**Fermi velocity, density of states near the Fermi level and volume per atom of crystals that contain copper**

The table below lists Fermi velocity, density of states near the Fermi level and volume per atom for 12 crystals that contain copper. All values were calculated with r2SCAN in GPAW.

```
crystal,structure,mean Fermi velocity (×10⁵ m/s),DOS within 0.2 eV of the Fermi level (states/eV per atom),volume per atom (Å³)
CuW,R-3m,6.048,0.59,14.2
InCu,WC type,10.490,0.30,17.6
ZrCuHg2,F-43m,5.995,0.39,18.8
ZrInCu2,Heusler,7.298,0.31,16.3
Al2CuRu,P4/mmm,6.654,0.36,13.1
Al2CoCu,Heusler,5.526,0.51,12.1
MgCuSeS,P3m1,3.466,0.53,21.7
LiCu2Ge,Heusler,11.046,0.23,12.5
NiCu3,Cmmm,5.783,0.48,11.3
LuYCuOs,F-43m,5.965,0.51,19.3
TiTaCu2,Heusler,2.147,1.11,14.6
Al2Cu,Immm,11.187,0.33,14.3
```

Density of states near the Fermi level and Fermi velocity mostly move in opposite directions. Where the density of states near the Fermi level is higher, the Fermi velocity is usually lower. CuW is one case that doesn't fit. Its density of states near the Fermi level of 0.59 states/eV per atom is higher than the 0.48 states/eV per atom of NiCu3. Its Fermi velocity of 6.048 ×10⁵ m/s is higher than the 5.783 ×10⁵ m/s of NiCu3. The Fermi velocity of Al2Cu is the highest here, 11.187 ×10⁵ m/s. The Fermi velocity of TiTaCu2 is the lowest, 2.147 ×10⁵ m/s.